Crystals of space group P4/mmm and their Young's modulus and formation energy

Calculations with LDA, carried out in VASP 6.6.1, yielded the Young's modulus and formation energy of the 14 crystals of space group P4/mmm shown in the table.

| crystal | Young's modulus (GPa) | formation energy (eV/atom) |
|---|---|---|
| Fe3Co2Ni | 146 | 0.075 |
| FeNiPt2 | 289 | -0.140 |
| TiTaCo6 | 359 | -0.354 |
| Pb2SeS | 84 | -0.560 |
| Mg3ZnSe4 | 117 | -1.061 |
| ScInN2 | 318 | -1.099 |
| K2TaNbS6 | 115 | -1.129 |
| ScGaN2 | 369 | -1.243 |
| ScAlN2 | 446 | -1.792 |
| SrNbTeO2 | 118 | -1.967 |
| ZrHfN2 | 435 | -2.203 |
| SrNbSeO2 | 156 | -2.374 |
| Ba2TaFeO6 | 239 | -2.929 |
| Ba3ZrHf2O9 | 276 | -3.794 |

No clear relation between the formation energy and the Young's modulus is apparent in this table. The 4 crystals that contain nitrogen have a mean Young's modulus of 392 GPa, against 190 GPa for the remaining ones.